Listed below are 9 crystals that contain tantalum together with their volume per atom, longitudinal speed of sound and Poisson's ratio. All values were obtained from PBEsol calculations performed in the unnamed plane-wave code.

```
crystal,structure,volume per atom (Å³),longitudinal speed of sound (km/s),Poisson's ratio
TiTaSi4,F222,14.051,7.200,0.200
TiTaSi4,P2/c,14.041,7.173,0.203
Ta5NbN6,P-62m,10.439,6.784,0.241
TaNb3CN3,P3m1,13.042,6.176,0.392
TaSi2,Fddd,14.363,6.153,0.231
TiTaW2Si4,Pmm2,14.827,5.662,0.301
Ti3TaSi2Ge2,Pmmm,15.185,5.527,0.327
TaP,rock salt,15.746,5.247,0.321
Hf2Ta3,C2/m,19.028,3.675,0.378
```

The longitudinal speed of sound ranges from 3.675 km/s for Hf2Ta3 to 7.200 km/s for TiTaSi4 (F222). The longitudinal speed of sound and the volume per atom broadly move in opposite directions: where the longitudinal speed of sound is higher, the volume per atom is usually smaller. One case that departs from this is TiTaSi4 (F222), whose longitudinal speed of sound of 7.200 km/s exceeds the 6.784 km/s of Ta5NbN6, while its volume per atom of 14.051 Å³ is larger than the 10.439 Å³ of Ta5NbN6.